Calculated density and volume per atom for 17 crystals of space group P-6 follow. Method: PET-OMat-S, program: UPET. Mean atomic mass is not a calculated result. It follows from the formula.

| crystal | mean atomic mass (u) | density (g/cm³) | volume per atom (Å³) |
|---|---|---|---|
| HfWO2 | 98.58 | 12.9 | 12.7 |
| Hf3Co3SiGe2 | 98.40 | 10.9 | 15.0 |
| TaWN2 | 98.20 | 14.5 | 11.2 |
| Ca3Ag3BiP2 | 79.42 | 5.9 | 22.5 |
| TaNbC2 | 74.47 | 10.0 | 12.3 |
| Ba2CuS3 | 72.40 | 3.4 | 35.6 |
| Zr3Co3SiGe2 | 69.31 | 7.5 | 15.3 |
| ZrTaRuN3 | 69.21 | 9.8 | 11.7 |
| Ba3Sr3V2N6 | 61.48 | 4.4 | 23.0 |
| Ni6SiGe2 | 58.39 | 8.3 | 11.7 |
| BaSr2Cl6 | 58.36 | 3.5 | 27.5 |
| Ta2NbV3N6 | 57.64 | 9.0 | 10.6 |
| Ti3Co3SiGe2 | 54.86 | 6.7 | 13.5 |
| Hf3Si3N8 | 52.27 | 6.3 | 13.7 |
| Cr6SiSnB | 52.18 | 7.0 | 12.3 |
| VMo2N3 | 47.48 | 7.7 | 10.3 |
| Si3Ge3P8 | 39.28 | 2.8 | 23.0 |

Ba2CuS3 has the largest volume per atom, 35.6 Å³. VMo2N3 has the smallest, 10.3 Å³. Density and volume per atom tend to move in opposite directions: where density is higher, volume per atom is usually smaller. HfWO2 and VMo2N3 break the pattern. Density: 12.9 g/cm³ for HfWO2, 7.7 g/cm³ for VMo2N3. Volume per atom: 12.7 Å³ for HfWO2, 10.3 Å³ for VMo2N3, so the volume per atom of HfWO2 is larger. Why HfWO2 is denser than VMo2N3 even with its larger volume per atom: its atoms weigh 98.58 u on average, those of VMo2N3 only 47.48 u. As density is mean atomic mass over volume per atom, that accounts for it. Down the group, volume per atom does not change in one direction: Ti3Co3SiGe2 13.5 Å³, Zr3Co3SiGe2 15.3 Å³, Hf3Co3SiGe2 15.0 Å³.